Values of bulk moduli were computed with LDA in the unnamed code for 14 crystals of two elements. They are listed below. Unlike the other columns, the mean atomic mass is not calculated but taken from the formula.

| crystal | structure | mean atomic mass (u) | bulk modulus (GPa) |
|---|---|---|---|
| OsN2 | Pnnm | 73 | 409 |
| MoPt | Pmma | 146 | 321 |
| MoRu | P-6m2 | 99 | 318 |
| RuN | F-43m | 58 | 308 |
| PtAu | P-6m2 | 196 | 243 |
| Be3N2 | Ia-3 | 11 | 234 |
| FeTi | CsCl type | 52 | 226 |
| NbP | I4_1md | 62 | 209 |
| TiS | P6_3/mmc | 40 | 162 |
| GePd | Pnma | 90 | 156 |
| OsTe2 | Pa-3 | 148 | 153 |
| TaGa3 | I4/mmm | 98 | 151 |
| ZrAl | Cmcm | 59 | 118 |
| YGa | Cmcm | 79 | 78 |

The bulk modulus ranges from 78 GPa for YGa to 409 GPa for OsN2. Comparing the bulk modulus with the mean atomic mass for these crystals gives no clear relation. The 3 crystals that contain nitrogen have a mean bulk modulus of 317 GPa. For the others, the mean is 194 GPa.